# Crystals of space group I4mm that contain ruthenium: transverse speed of sound and mean nearest-neighbour distance

We calculated the transverse speed of sound and mean nearest-neighbour distance of 8 crystals of space group I4mm that contain ruthenium. The method was PET-OMat-S, and the runs were done in UPET.

```
crystal,transverse speed of sound (km/s),mean nearest-neighbour distance (Å)
NiCuRu,2.824,2.53
Ta4CrRu3N4,3.137,2.14
AlRhRu,2.945,2.58
CoRhRu,3.570,2.57
NiCu3Ru,2.490,2.52
CoNiRuSi6,2.962,2.35
CoIrRu,3.376,2.59
CoNiRu,3.294,2.51
```

CoRhRu has the highest transverse speed of sound here, 3.570 km/s. NiCu3Ru has the lowest, 2.490 km/s. Put the transverse speed of sound next to the mean nearest-neighbour distance. No clear pattern shows up in this set. Now split the table. 4 crystals contain cobalt. Their mean transverse speed of sound is 3.300 km/s. The others average 2.849 km/s.